Crystals of four elements: Debye temperature, density of states near the Fermi level, elastic constant C33 and shear modulus

The table lists the Debye temperature, density of states near the Fermi level, elastic constant C33 and shear modulus of 11 crystals of four elements, as calculated with PBEsol in VASP 6.6.1.

```json
[
  {"crystal": "Ga2InSb2As (I-4m2)", "elastic Debye temperature (K)": 240, "DOS within 0.2 eV of the Fermi level (states/eV per atom)": 0.4, "C33 (GPa)": 78.72, "shear modulus (GPa)": 27},
  {"crystal": "SrMg2InGe (I4mm)", "elastic Debye temperature (K)": 305, "DOS within 0.2 eV of the Fermi level (states/eV per atom)": 0.3, "C33 (GPa)": 90.74, "shear modulus (GPa)": 32},
  {"crystal": "AlGaCO (P3m1)", "elastic Debye temperature (K)": 533, "DOS within 0.2 eV of the Fermi level (states/eV per atom)": 0.1, "C33 (GPa)": 103.25, "shear modulus (GPa)": 59},
  {"crystal": "Zr3Al3NiCu2 (P-62m)", "elastic Debye temperature (K)": 456, "DOS within 0.2 eV of the Fermi level (states/eV per atom)": 0.5, "C33 (GPa)": 191.20, "shear modulus (GPa)": 75},
  {"crystal": "Al3CoNiRu (P4mm)", "elastic Debye temperature (K)": 581, "DOS within 0.2 eV of the Fermi level (states/eV per atom)": 0.4, "C33 (GPa)": 335.83, "shear modulus (GPa)": 111},
  {"crystal": "Al4CoPtRu2 (P4/mmm)", "elastic Debye temperature (K)": 493, "DOS within 0.2 eV of the Fermi level (states/eV per atom)": 0.4, "C33 (GPa)": 360.18, "shear modulus (GPa)": 110},
  {"crystal": "NbAlCoRu (P4mm)", "elastic Debye temperature (K)": 425, "DOS within 0.2 eV of the Fermi level (states/eV per atom)": 0.7, "C33 (GPa)": 368.45, "shear modulus (GPa)": 79},
  {"crystal": "ZrTiNbN3 (I4mm)", "elastic Debye temperature (K)": 711, "DOS within 0.2 eV of the Fermi level (states/eV per atom)": 0.4, "C33 (GPa)": 566.04, "shear modulus (GPa)": 159},
  {"crystal": "Ti2VCN2 (I4/mmm)", "elastic Debye temperature (K)": 944, "DOS within 0.2 eV of the Fermi level (states/eV per atom)": 0.4, "C33 (GPa)": 578.76, "shear modulus (GPa)": 203},
  {"crystal": "TiTaWC3 (I4mm)", "elastic Debye temperature (K)": 644, "DOS within 0.2 eV of the Fermi level (states/eV per atom)": 0.3, "C33 (GPa)": 701.16, "shear modulus (GPa)": 217},
  {"crystal": "TiNb2CN2 (P-6m2)", "elastic Debye temperature (K)": 730, "DOS within 0.2 eV of the Fermi level (states/eV per atom)": 0.7, "C33 (GPa)": 786.27, "shear modulus (GPa)": 168}
]
```

The elastic constant C33 is mostly higher where the shear modulus is higher. This tendency is not followed by Al3CoNiRu and NbAlCoRu. Although Al3CoNiRu has the higher shear modulus (111 GPa against 79 GPa), its elastic constant C33 is lower (335.83 GPa against 368.45 GPa). Averaged over the 4 crystals that contain titanium, the elastic constant C33 is 658.06 GPa. For the other crystals the average is 218.34 GPa.